Calculated density and extinction coefficient at 193 nm of crystals that contain aluminium

Here we present density and extinction coefficient at 193 nm for 11 crystals that contain aluminium, all calculated with r2SCAN in VASP 6.6.1.

| crystal | density (g/cm³) | extinction coefficient at 193 nm |
|---|---|---|
| Na2AlBS4 (I-4) | 2.264 | 1.61 |
| Mn4Al5Ni (P4/mmm) | 5.248 | 2.44 |
| Lu3AlN (Pm-3m) | 9.528 | 1.59 |
| Al2TeS2 (I4_1md) | 3.178 | 2.04 |
| Al2AsN (Cm) | 3.772 | 2.08 |
| AlCuTe2 (R3m) | 5.213 | 2.23 |
| AlCuS2 (I-42d) | 3.503 | 0.97 |
| YAlO3 (cubic perovskite) | 5.461 | 1.27 |
| Al7InN8 (P-3m1) | 4.782 | 0.41 |
| Ti3NbAl12 (Im-3m) | 3.750 | 3.27 |
| Mn4Al5Co (P4/mmm) | 5.292 | 2.33 |

In this table, the density and the extinction coefficient at 193 nm show no clear relation. In this set, the extinction coefficient at 193 nm spans 0.41 (Al7InN8) to 3.27 (Ti3NbAl12).